Here we have calculated the volume per atom and minimum direct gap for 12 crystals that contain cadmium, using PBE+D3 as the method and Quantum ESPRESSO 7.5 as the program, and collected the results in a table. The mean atomic mass is listed only for comparison, since it can be found from the formula without any calculation.

<table>
<tr><th>crystal</th><th>structure</th><th>mean atomic mass (u)</th><th>volume per atom (Å³)</th><th>minimum direct gap (eV)</th></tr>
<tr><td>CdCO3</td><td>R-3c</td><td>34.48</td><td>11.8</td><td>3.670</td></tr>
<tr><td>Zn5CdS6</td><td>P3m1</td><td>52.64</td><td>20.3</td><td>1.662</td></tr>
<tr><td>In2CdO4</td><td>spinel</td><td>58.01</td><td>14.2</td><td>1.046</td></tr>
<tr><td>CdCl2</td><td>R-3m</td><td>61.10</td><td>25.5</td><td>3.620</td></tr>
<tr><td>CaCd2P2</td><td>P-3m1</td><td>65.37</td><td>21.9</td><td>0.929</td></tr>
<tr><td>CdS</td><td>wurtzite</td><td>72.23</td><td>25.1</td><td>1.169</td></tr>
<tr><td>CdS</td><td>rock salt</td><td>72.23</td><td>20.2</td><td>1.760</td></tr>
<tr><td>Zn3CdSe4</td><td>P-43m</td><td>78.05</td><td>24.0</td><td>1.044</td></tr>
<tr><td>Cd4SeS3</td><td>P-43m</td><td>78.10</td><td>26.0</td><td>0.913</td></tr>
<tr><td>ZnCd2Se3</td><td>P3m1</td><td>87.85</td><td>26.5</td><td>0.601</td></tr>
<tr><td>MgZnCdTe3</td><td>P3m1</td><td>97.48</td><td>32.1</td><td>1.065</td></tr>
<tr><td>ZnCdTe2</td><td>P-4m2</td><td>108.25</td><td>31.5</td><td>0.864</td></tr>
</table>

As a rule of thumb for this table, a larger volume per atom mostly comes with a higher mean atomic mass, even if not every pair of crystals follows it. Not every pair follows the trend, however. CdCl2 has a larger volume per atom than CdS (rock salt), with 25.5 Å³ compared with 20.2 Å³, but its mean atomic mass of 61.10 u is lower than the 72.23 u of CdS (rock salt). It can also help to split the table into groups. The 5 crystals that contain zinc have a mean volume per atom of 26.9 Å³, while the rest have a mean of 20.7 Å³. Of all the crystals listed, MgZnCdTe3 has the largest volume per atom (32.1 Å³) and CdCO3 the smallest (11.8 Å³).